## Crystals of space group P4/mmm that contain palladium: net spin moments per atom

For 8 crystals of space group P4/mmm that contain palladium, the net spin moments per atom were calculated with r2SCAN, using Quantum ESPRESSO. The values are given in the table below. The geometries were taken from an earlier relaxation with PBEsol. It should be noted that the mean atomic mass is taken from the formula rather than from the calculations.

```
crystal   mean atomic mass (u)  net moment per atom (μB)
MnFe6Pd                     62                     2.617
Fe5Co4Pd                    62                     2.291
Fe6NiPd                     63                     2.306
FeNi2Pd                     70                     1.272
Fe6PdPt                     80                     2.365
CoPd                        83                     1.222
BaMnPd2                    101                     1.180
FeNiPdPt                   104                     1.224
```

- The net spin moment per atom ranges from 1.180 μB for BaMnPd2 to 2.617 μB for MnFe6Pd.
- As a rule, the crystals with the larger net spin moment per atom are those with the lower mean atomic mass.
- This does not hold for Fe6PdPt and Fe5Co4Pd. The net spin moment per atom of Fe6PdPt is larger (2.365 μB against 2.291 μB), but its mean atomic mass is higher (80 u against 62 u).
- A similar net spin moment per atom does not imply a similar mean atomic mass: CoPd and FeNiPdPt, at 1.222 μB and 1.224 μB, have a mean atomic mass of 83 u and 104 u respectively.